### Calculated band gaps for crystals of space group P6_3mc

For 6 crystals of space group P6_3mc, the table gives the band gaps as calculated with PBE using ABINIT. The mean atomic mass is not a calculated result but follows from the formula. With PBE, calculated band gaps tend to fall short of measured ones.

```
crystal  band gap (eV)  mean atomic mass (u)
MgO              3.449                 20.15
MgS              3.364                 28.18
TiC              0.000                 29.94
MgSe             2.552                 51.64
HfC              0.801                 95.25
TaC              0.000                 96.48
```

In most cases, a crystal with a larger band gap has a lower mean atomic mass. One exception is HfC. It has a larger band gap than TiC, 0.801 eV against 0.000 eV, but a higher mean atomic mass, 95.25 u against 29.94 u. Averaged over the 3 crystals that contain carbon, the band gap is 0.267 eV, against 3.122 eV for the rest.